Results for crystals with the rutile structure: band gaps

Calculations with MS2 in GPAW 26.7.0 were made for 6 crystals with the rutile structure, and the band gaps obtained from them are listed below. Before these calculations, the structures had been relaxed with a different method, PBEsol. The column with the mean atomic mass did not come from the calculations but from the formulas.

```
crystal  mean atomic mass (u)  band gap (eV)
PbI2                      154          2.032
PbBr2                     122          2.645
PbCl2                      93          3.163
SnO2                       50          1.401
GeO2                       35          1.892
SiO2                       20          6.055
```

The values of the mean atomic mass were scattered without a clear pattern when set against the band gap.